The electron affinity, net spin moment per atom and ionisation energy of 7 single layers fill the table below. None of these numbers is measured. GPAW computes them all with rSCAN. All calculations start from crystal structures that PBEsol has already relaxed.

```
crystal     electron affinity (eV)  net moment per atom (μB)  ionisation energy (eV)
CrPS4                         4.88                     0.500                     6.1
MnCdBr2Cl2                    3.87                     0.833                     6.7
ScFeCl6                       6.39                     0.625                     8.0
NiBr2                         4.76                     0.667                     6.5
CrGeTe3                       4.61                     0.600                     5.1
MnPS3                         5.10                     0.995                     5.4
MnCdCl4                       3.82                     0.833                     6.8
```

In these crystals, the ionisation energy does not follow the net spin moment per atom in any clear way. No crystal here has an ionisation energy above that of ScFeCl6, 8.0 eV, and none falls below that of CrGeTe3, 5.1 eV. On average, the ionisation energy comes to 7.2 eV for the 3 crystals that contain chlorine and to 5.8 eV for the rest.